**Crystals of three elements and their calculated densities**

The following table reports calculated values of the densities for 10 crystals of three elements, obtained at the PBEsol level in GPAW. The mean atomic mass given in the table is not a calculated result but follows directly from the chemical formula.

\begin{tabular}{lrrr}
\hline
crystal & structure & mean atomic mass (u) & density (g/cm³) \\
\hline
CdHg2S3 & C2 & 102 & 7.4 \\
NaMo6Se8 & R-3 & 82 & 6.8 \\
Al2AsP & Ima2 & 40 & 3.1 \\
HfTi5Si6 & Pmmm & 49 & 5.5 \\
Ti3SiGe4 & P-43m & 58 & 4.0 \\
Nb6AlSb & Pm-3 & 88 & 8.4 \\
CuPtO2 & R-3m & 73 & 11.0 \\
TaSbO4 & Cmmm & 61 & 7.6 \\
Fe2Co3Ag3 & P4mm & 77 & 9.7 \\
AlGa5P6 & P3m1 & 47 & 3.8 \\
\hline
\end{tabular}

The highest density in the set belongs to CuPtO2 (11.0 g/cm³), and the lowest to Al2AsP (3.1 g/cm³). Taken together, the entries show the mean atomic mass growing with the density in most cases, so that a higher density mostly goes with a higher mean atomic mass. One pair that goes against it is CuPtO2 and CdHg2S3. Although CuPtO2 has the higher density, 11.0 g/cm³ compared with 7.4 g/cm³, its mean atomic mass of 73 u is lower than the 102 u of CdHg2S3. The heavier atoms of CdHg2S3 are more than offset by the larger space each occupies, 22.74 Å³ compared with 10.94 Å³ for CuPtO2, and this is why CdHg2S3 is the less dense of the two. For the 3 crystals that contain aluminium, the mean density comes to 5.1 g/cm³, and for the remaining crystals to 7.4 g/cm³.